The table below lists the mean nearest-neighbour distance and ionisation energy of 11 films that contain magnesium. All values were calculated with r2SCAN in VASP.

```
crystal	crystal structure	film	mean nearest-neighbour distance (Å)	ionisation energy (eV)
MgCdS2(11-20)	R-3m	3.8 Å	2.4137	5.81
MgSiO3(001)	C2/c	4.9 Å	1.6896	6.01
MgAl2C2(10-11)	P-3m1	5.2 Å	2.0585	3.66
MgZn4S5(11-20)	R3m	7.8 Å	2.2858	6.41
MgZnO2(11-20)	R3m	9.7 Å	1.9233	5.68
CaMg2Sb2(10-11)	P-3m1	10.6 Å	2.8593	5.13
MgCd2S3(010)	Imm2	6.1 Å	2.4557	6.33
MgCdTe2(11-20)	P3m1	4.6 Å	2.7405	6.07
MgZn2Te3(11-20)	P3m1	4.4 Å	2.5970	5.83
MgO(110)	rock salt	6.0 Å	1.9909	4.91
MgTi2O5(001)	Cmcm	10.0 Å	1.8448	6.35
```

In this table the mean nearest-neighbour distance and the ionisation energy show no clear relation to each other. Among these crystals the mean nearest-neighbour distance is largest for CaMg2Sb2(10-11) and smallest for MgSiO3(001), with values of 2.8593 Å and 1.6896 Å.